FLEUR MaX-R8.1 calculations with PBE provided the densities of states near the Fermi level of the 19 crystals of space group Cm in the table. Unlike the other columns, the mean atomic mass is obtained directly from the formula and not from the calculations.

```
crystal,mean atomic mass (u),DOS within 0.2 eV of the Fermi level (states/eV per atom)
Mo3Si5Ge,56,0.10
W2MoSi5Ge,75,0.11
SiC,20,0.11
W3Si5Ge,85,0.11
CrWP4,60,0.20
Al5Cu3AgAu,63,0.23
Cu4AgPt,93,0.32
ReWP4,82,0.34
TaNb2VC2,74,0.38
ZrHf2Ti2N5,61,0.40
ZrTi2Nb2N5,44,0.40
SrMg2Al2,38,0.42
Ga2Ni3Sn2,79,0.48
Fe3NiP4,44,0.53
BaMg2Al2,48,0.53
Al3Co2Ag,51,0.54
Ni3Au2Sb2,116,0.58
Ni3Au2Sn2,115,0.66
CoNiPd2,83,1.22
```

The highest and lowest values of the density of states near the Fermi level are those of CoNiPd2 (1.22 states/eV per atom) and Mo3Si5Ge (0.10 states/eV per atom). In this table the density of states near the Fermi level and the mean atomic mass show no clear relation.